## Density of states near the Fermi level, maximum atomic spin moment and degree of spin polarisation near the Fermi level in crystals that contain manganese

The table holds calculated density of states near the Fermi level, maximum atomic spin moment and degree of spin polarisation near the Fermi level. It covers 16 crystals that contain manganese. The calculations used WC in FLEUR. Structures: relaxed first with PBE, a separate method. The mean atomic mass is taken directly from the formula.

\begin{tabular}{lrrrrr}
\hline
crystal & structure & DOS within 0.2 eV of the Fermi level (states/eV per atom) & mean atomic mass (u) & max. spin moment of an atom (μB) & degree of spin polarisation (\%) \\
\hline
Mn2NiAuSb2 & R3m & 0.24 & 102 & 3.99 & 47 \\
MnPdSb & half-Heusler & 0.31 & 94 & 3.90 & 48 \\
MnMoB2 & I4\_1md & 0.47 & 43 & 1.84 & 1 \\
MnCrSe2 & P4/mmm & 0.48 & 66 & 4.22 & 35 \\
MnCuSb & half-Heusler & 0.48 & 80 & 3.93 & 28 \\
MnAl & P4/mmm & 0.55 & 41 & 2.37 & 39 \\
MnAl3Ni4 & Im-3m & 0.56 & 46 & 3.21 & 24 \\
MnAlInNi & P4/mmm & 0.59 & 64 & 2.74 & 1 \\
Mn2GaTlCo4 & R-3m & 0.76 & 77 & 2.85 & 41 \\
MnCoNiPd & Pmm2 & 0.79 & 70 & 3.37 & 51 \\
MnCo & CsCl type & 0.89 & 57 & 2.77 & 82 \\
MnFe2Co & Pmmm & 0.94 & 56 & 2.51 & 56 \\
MnFeCo3Ni3 & P4mm & 1.07 & 58 & 2.97 & 21 \\
ZrMn2 & cubic Laves & 1.12 & 67 & 0.83 & 39 \\
MnNi2Pt & Pmmm & 1.32 & 92 & 3.41 & 8 \\
MnNi2Pd & I4/mmm & 1.41 & 70 & 3.50 & 33 \\
\hline
\end{tabular}

The largest maximum atomic spin moment belongs to MnCrSe2, at 4.22 μB. The smallest maximum atomic spin moment belongs to ZrMn2, at 0.83 μB. There is a positive tendency. Where the maximum atomic spin moment is larger, the mean atomic mass is mostly higher too. Not every pair fits. For MnAl3Ni4 the maximum atomic spin moment is 3.21 μB and the mean atomic mass is 46 u. For ZrMn2 they are 0.83 μB and 67 u. The mean atomic mass of MnAl3Ni4 is lower, although its maximum atomic spin moment is larger. Split the table. The 3 crystals that contain antimony average 3.94 μB in maximum atomic spin moment. The others average 2.81 μB.